Computed density and mean nearest-neighbour distance of selected crystals of space group Pm

For 18 crystals of space group Pm, the density and mean nearest-neighbour distance were calculated in UPET with PET-OMat-S+D3(BJ). The results are tabulated here. The mean atomic mass requires no calculation beyond the formula. Not all crystals here are known to be makeable. Some exist only as calculated structures.

| crystal | mean atomic mass (u) | density (g/cm³) | mean nearest-neighbour distance (Å) |
|---|---|---|---|
| WMoTe2Se2 | 115 | 8.5 | 2.5932 |
| Bi4Sb4Te5SeS6 | 112 | 6.6 | 2.8305 |
| Sb4Te4SeS | 111 | 6.3 | 2.8841 |
| GaSb3Te4Se2 | 110 | 6.5 | 2.8529 |
| Ga4Tl4Se7S | 105 | 6.5 | 2.5295 |
| In4Sb2AsP | 101 | 5.4 | 2.6559 |
| W4Se3S5 | 94 | 8.5 | 2.4377 |
| ZrHfP2Cl2 | 67 | 4.9 | 2.5552 |
| Al2In4AsP5 | 62 | 4.3 | 2.4455 |
| Ta3VO10 | 54 | 6.6 | 1.8705 |
| AlIn3N4 | 53 | 6.2 | 2.0250 |
| ScTaS6 | 52 | 4.6 | 2.2904 |
| TaNbO5 | 51 | 5.9 | 1.9390 |
| Ta3B3N8 | 49 | 7.4 | 1.6952 |
| Al4Ga3InAs2P6 | 48 | 3.7 | 2.3764 |
| MgZn3O4 | 36 | 4.9 | 1.9802 |
| Si2GeSn2CN8 | 35 | 4.9 | 1.7155 |
| B3As3N8 | 26 | 4.5 | 1.6472 |

Where the mean atomic mass is higher, the mean nearest-neighbour distance is usually larger too. Ta3VO10 has a higher mean atomic mass than Al4Ga3InAs2P6 (54 u against 48 u). Its mean nearest-neighbour distance is nevertheless smaller: 1.8705 Å against 2.3764 Å. For Sb4Te4SeS the mean nearest-neighbour distance is 2.8841 Å, the largest mean nearest-neighbour distance listed. For B3As3N8 it is 1.6472 Å, the smallest mean nearest-neighbour distance listed.